Gallium-doped crystals that contain carbon compared by distance to the site's neighbours, maximum gap near the Fermi level and substitution energy

For 11 gallium-doped crystals that contain carbon, the table gives distance to the site's neighbours, maximum gap near the Fermi level and substitution energy. The values come from r2SCAN calculations that I run in the unnamed code.

| crystal | crystal structure | defect | mean distance to neighbours (Å) | max. gap near the Fermi level (eV) | substitution energy (eV) |
|---|---|---|---|---|---|
| CaZnC2O6 | R-3 | Ga-doped, cell of 40 atoms | 1.81 | 4.224 | 2.9 |
| ZnCN2 | I-42d | Ga-doped, cell of 32 atoms | 1.76 | 2.092 | 3.7 |
| AgBC4N4 | P-43m | Ga-doped, cell of 40 atoms | 1.95 | 4.473 | 1.1 |
| CN | Pnnm | Ga-doped, cell of 64 atoms | 1.78 | 2.906 | 4.2 |
| In2CS | R3m | Ga-doped, cell of 52 atoms | 1.94 | 0.420 | -0.4 |
| Al2TeC | R3m | Ga-doped, cell of 64 atoms | 1.96 | 0.415 | 0.5 |
| ZrSiC2 | R3m | Ga-doped, cell of 28 atoms | 2.15 | 1.417 | 1.5 |
| HfSiC2 | P3m1 | Ga-doped, cell of 32 atoms | 2.08 | 1.160 | 1.9 |
| Cs2PdC2 | P-3m1 | Ga-doped, cell of 30 atoms | 1.86 | 0.931 | 2.8 |
| Y2C3N6 | C2/m | Ga-doped, cell of 33 atoms | 1.72 | 2.752 | 3.6 |
| SiC | P6_3mc | Ga-doped, cell of 32 atoms | 1.99 | 2.305 | 2.6 |

The distance to the site's neighbours ranges from 1.72 Å for Ga-doped Y2C3N6 up to 2.15 Å for Ga-doped ZrSiC2. On the whole, the substitution energy falls as the distance to the site's neighbours rises: where the distance to the site's neighbours is larger, the substitution energy tends to be lower. Compare Ga-doped HfSiC2 with Ga-doped In2CS. The distance to the site's neighbours is 2.08 Å for Ga-doped HfSiC2 and 1.94 Å for Ga-doped In2CS. The substitution energy is 1.9 eV and -0.4 eV. So Ga-doped HfSiC2 has the larger distance to the site's neighbours and yet the higher substitution energy. Of the crystals in the table, 3 contain silicon. Their mean distance to the site's neighbours is 2.07 Å, against 1.85 Å for the others.